The following table presents the mean nearest-neighbour distance and band gap of 10 sheets that contain sulfur, as calculated with PBE+D3 using CP2K.

| crystal | form | mean nearest-neighbour distance (Å) | band gap (eV) |
|---|---|---|---|
| Bi3SbTe4SeS | single layer | 2.982 | 0.85 |
| Sb2Te2S | single layer | 2.935 | 0.82 |
| Sb4Te3Se2S | single layer | 2.920 | 0.64 |
| Sn2Se3S | single layer | 2.695 | 0.79 |
| SnSeS | 4 layers | 2.667 | 0.68 |
| SnS2 | 3 layers | 2.611 | 1.32 |
| In2SeS | 3 layers | 2.610 | 0.87 |
| Sb4Se3S3 | single layer | 2.590 | 1.03 |
| Sb4SeS5 | single layer | 2.547 | 1.13 |
| Al2CuS4 | turned 180°, S over S | 2.263 | 0.00 |

No evident connection between the band gap and the mean nearest-neighbour distance can be discerned in these data. The mean nearest-neighbour distance ranges from 2.263 Å for Al2CuS4 to 2.982 Å for Bi3SbTe4SeS.